Crystals of space group P3m1 compared by densities of states near the Fermi level

Take 13 crystals of space group P3m1. Their densities of states near the Fermi level were worked out with PBE in GPAW 26.7.0, and that is what the table shows. Unlike the other columns, the mean atomic mass follows from the formula alone.

```
crystal      DOS within 0.2 eV of the Fermi level (states/eV per atom)  mean atomic mass (u)
NiPt4Ge5                                                         0.451                120.22
TaCr4CN4                                                         0.592                 45.70
Ga2InBi3                                                         0.127                146.87
VGaSiC                                                           0.619                 40.19
Ge2Sn2Pb3C3                                                      0.467                104.03
In3PN2                                                           0.119                 67.24
NaNbO2                                                           0.520                 36.97
AlCuAg                                                           0.305                 66.13
CuAu3Pd                                                          0.350                152.18
ScInBiN                                                          0.427                 95.69
Co3Ag2Ru                                                         0.962                 82.27
PdPtBiSb                                                         0.551                158.06
HfNbSi                                                           0.652                 99.83
```

If you run down the column, Co3Ag2Ru has the highest density of states near the Fermi level at 0.962 states/eV per atom, and In3PN2 has the lowest at 0.119 states/eV per atom. In this table the mean atomic mass and the density of states near the Fermi level don't show any clear relation to each other. The 3 crystals that contain indium have a mean density of states near the Fermi level of 0.224 states/eV per atom, while the others average 0.547 states/eV per atom.